### Volume per atom and density for a set of crystals of three elements

The following table presents calculated values of the volume per atom and density for 7 crystals of three elements. The calculations were performed in UPET with PET-MAD-S 1.6. The mean atomic mass listed in the table is not a result of the calculations but follows directly from the chemical formula.

```
crystal,volume per atom (Å³),density (g/cm³),mean atomic mass (u)
AlIn2P3 (P3m1),23.9,4.04,58.26
CsPbI3 (Cmcm),46.6,5.14,144.16
LaAlSe3 (R-3c),23.9,5.61,80.56
LiInO (P4/mmm),13.2,5.77,45.92
La2ZnO4 (I4/mmm),13.7,7.06,58.17
PdAsSe (P2_13),19.4,7.44,86.77
Pb2SeS (Fd-3m),28.1,7.75,131.36
```

The volume per atom and the mean atomic mass tend to increase together: crystals with a larger volume per atom mostly show a higher mean atomic mass. Compared with PdAsSe, AlIn2P3 has the larger volume per atom (23.9 Å³ against 19.4 Å³) and nevertheless the lower mean atomic mass (58.26 u against 86.77 u), contrary to the tendency. The volume per atom ranges from 13.2 Å³ for LiInO to 46.6 Å³ for CsPbI3.